The table below lists 7 films that contain gold with their work function and density of states near the Fermi level. All of these values come from LDA calculations run in GPAW. We took the structures as relaxed with PBEsol and did not relax them again.

| crystal | crystal structure | film | work function (eV) | DOS within 0.2 eV of the Fermi level (states/eV per atom) |
|---|---|---|---|---|
| Na2Au(101) | I4/mcm | 11.0 Å | 3.0 | 0.31 |
| AgAu2Sn3(110) | – | 15 Å, Ag at the surface | 4.4 | 0.45 |
| Cu2AuSn3(110) | C2/m | 12.4 Å | 4.5 | 0.42 |
| LiAu2Hg(0001) | – | 7 Å, Au at the surface | 4.6 | 0.35 |
| CuAuSb(010) | Pmm2 | 6.3 Å | 4.7 | 0.45 |
| TiAu2(110) | I4/mmm | 7.2 Å | 5.0 | 0.92 |
| Au2Pd3(111) | – | 11 Å, Au at the surface | 5.6 | 1.22 |

The work function spans from 3.0 eV for Na2Au(101) up to 5.6 eV for Au2Pd3(111). Roughly speaking, the crystals that have the larger work function are also the ones with the higher density of states near the Fermi level, though there are exceptions. LiAu2Hg(0001) and AgAu2Sn3(110) go against the trend. LiAu2Hg(0001) has the larger work function of the two (4.6 eV versus 4.4 eV), but its density of states near the Fermi level of 0.35 states/eV per atom is lower than the 0.45 states/eV per atom we get for AgAu2Sn3(110).